### Comparison of crystals of four elements by effective electron mass, mean nearest-neighbour distance, formation energy and minimum direct gap

The 6 crystals of four elements in the table were treated with PBEsol in SIESTA 5.4.2, and their effective electron mass, mean nearest-neighbour distance, formation energy and minimum direct gap are given as calculated.

```
crystal             electron mass (mₑ)  mean nearest-neighbour distance (Å)  formation energy (eV/atom)  minimum direct gap (eV)
CdPb2SeS2 (P-3m1)                0.247                               2.8751                       -0.60                     0.77
Li4InAg3S4 (P-43m)               0.658                               2.5848                       -0.67                     1.09
ZrPt2SnS8 (C2/m)                 0.351                               2.4300                       -0.79                     0.61
ScAlGa2N4 (Pm)                   0.274                               1.9393                       -1.23                     2.77
ZnCdSiO4 (Pmc2_1)                0.230                               1.9097                       -1.87                     1.62
Nb2SnPb3O9 (Cm)                  1.013                               2.0726                       -2.03                     1.32
```

Among these crystals, the mean nearest-neighbour distance is largest for CdPb2SeS2 (2.8751 Å) and smallest for ZnCdSiO4 (1.9097 Å). Crystals with a larger mean nearest-neighbour distance tend to have a higher formation energy as well. One departure from this trend concerns Nb2SnPb3O9 and ScAlGa2N4. Although the mean nearest-neighbour distance of Nb2SnPb3O9 is larger (2.0726 Å versus 1.9393 Å), its formation energy is lower (-2.03 eV/atom versus -1.23 eV/atom). ScAlGa2N4 and ZnCdSiO4 have nearly the same mean nearest-neighbour distance, 1.9393 Å and 1.9097 Å, but clearly different values of formation energy, -1.23 eV/atom and -1.87 eV/atom.